## Point defects in crystals that contain indium: change in volume per atom and distance to the site's neighbours

The table below lists the change in volume per atom and distance to the site's neighbours of 16 point defects in crystals that contain indium, all calculated with PET-OMAD-S in UPET.

```
crystal     crystal structure                                                               defect  change in volume (%)  mean distance to neighbours (Å)
Al2InN3                  P3m1                                           Ge-doped, cell of 36 atoms                   0.9                             1.92
GaInAsP                 P-4m2  Mg-doped, +1.5% biaxial strain in the (001) plane, cell of 32 atoms                   0.6                             2.54
In2SbP                    R3m                                           Te-doped, cell of 28 atoms                   0.4                             2.86
GaInSbAs                  R3m                                           Se-doped, cell of 28 atoms                   1.2                             2.72
In4AsP3                   R3m                                           Al-doped, cell of 32 atoms                  -1.4                             2.42
Ga4In2Au3               P-3m1                                                               25% Zn                  -1.2                             2.86
Al3InSb4                P-43m                                                               25% Ge                  -4.6                             2.52
CuInS2                  I-42d                                                               25% Mo                   4.1                             2.26
Ga3In5N8                  P-4                                           Sn-doped, cell of 32 atoms                   1.9                             2.08
Al3InC3                 P-6m2                                                              16.7% N                  -1.9                             2.05
Hf2InC               P6_3/mmc                                                               25% Ta                  -3.2                             2.19
InAg2Sn                P4/mmm                                                               25% Al                  -2.9                             2.97
Al3InN4                    Pm                                           Sn-doped, cell of 32 atoms                  -0.2                             2.05
InTe                   I4/mcm     P-doped, +1% biaxial strain in the (001) plane, cell of 32 atoms                  -0.9                             2.57
Al3In2AsP4               Imm2                                                               25% Si                   2.1                             2.55
In4SbAs3                P-43m                                           Se-doped, cell of 32 atoms                  -0.8                             2.74
```

The change in volume per atom does not follow the distance to the site's neighbours in any clear way across these crystals. Of the crystals in the table, 3 contain nitrogen. Their mean distance to the site's neighbours is 2.02 Å, while the others have a mean of 2.56 Å.